### Calculated maximum zone-centre phonon frequency without LO shift, minimum optical phonon frequency and Fermi velocity for crystals that contain gold

The values in the table are computed ones: the maximum zone-centre phonon frequency without LO shift, minimum optical phonon frequency and Fermi velocity of 6 crystals that contain gold, from revPBE runs in SIESTA.

| crystal | structure | max. phonon at Γ, no LO shift (cm⁻¹) | min. optical phonon at Γ (cm⁻¹) | mean Fermi velocity (×10⁵ m/s) |
|---|---|---|---|---|
| Li3Au | Fm-3m | 390 | 171 | 7.27 |
| Hf2Au | I4/mmm | 165 | 87 | 4.91 |
| HfAu2 | I4/mmm | 141 | 101 | 3.12 |
| LaMgAlAu | F-43m | 224 | 76 | 6.75 |
| ScAu2 | I4/mmm | 183 | 96 | 5.69 |
| AuPd3 | Cu3Au type | 179 | 109 | 2.81 |

The Fermi velocity spans the range from 2.81 ×10⁵ m/s for AuPd3 to 7.27 ×10⁵ m/s for Li3Au. There is a tendency in the table: a higher maximum zone-centre phonon frequency without LO shift mostly comes with a higher Fermi velocity. Compare AuPd3 with Hf2Au. Although AuPd3 has a higher maximum zone-centre phonon frequency without LO shift (179 cm⁻¹ versus 165 cm⁻¹), its Fermi velocity is lower (2.81 ×10⁵ m/s versus 4.91 ×10⁵ m/s).